The maximum gap near the Fermi level and outward shift of the neighbours of 11 point defects in crystals that contain germanium have been calculated with PBE, using VASP. The results are collected in the following table.

```
crystal,crystal structure,defect,max. gap near the Fermi level (eV),mean outward shift of neighbours (Å)
Ge2SnN4,Pm,"Ge-on-Sn antisite (site 2 of 2), cell of 28 atoms",0.93,-0.162
Si3Ge2O10,Imm2,"Ge vacancy, cell of 29 atoms",3.08,-0.340
Si2GeN4,R3m,"Si-on-Ge antisite (6-fold site), cell of 28 atoms",2.88,-0.067
HfGeO4,I4_1/a,"Ge-on-Hf antisite, cell of 24 atoms",1.77,-0.026
Sc2GeTe4,I-4m2,"Sc vacancy (site 1 of 2), cell of 34 atoms",0.50,0.049
Si5Ge,Cmc2_1,"Si-on-Ge antisite, cell of 36 atoms",0.47,-0.040
SiGe5N8,I-4,"Ge vacancy (site 1 of 2), cell of 27 atoms",1.21,0.048
GeSe2,I-42d,"Ge-on-Se antisite, cell of 24 atoms",1.05,-0.225
SiGeSnN4,P2_1/m,"Ge-on-Si antisite, cell of 28 atoms",1.52,0.086
Si3Ge3N8,C2,"Ge vacancy (site 1 of 2), cell of 27 atoms",1.92,0.081
SiGeO4,P2_1/c,"O vacancy (next to 1 Ge and 2 Si), cell of 35 atoms",2.52,-0.023
```

Across these crystals, the maximum gap near the Fermi level gives no clear indication of the outward shift of the neighbours. Averaged over the 3 crystals that contain oxygen, the maximum gap near the Fermi level is 2.46 eV, while the remaining crystals average 1.31 eV. Of all entries, the Ge vacancy in Si3Ge2O10 has the largest maximum gap near the Fermi level, at 3.08 eV, while the Si-on-Ge antisite in Si5Ge has the smallest, at 0.47 eV.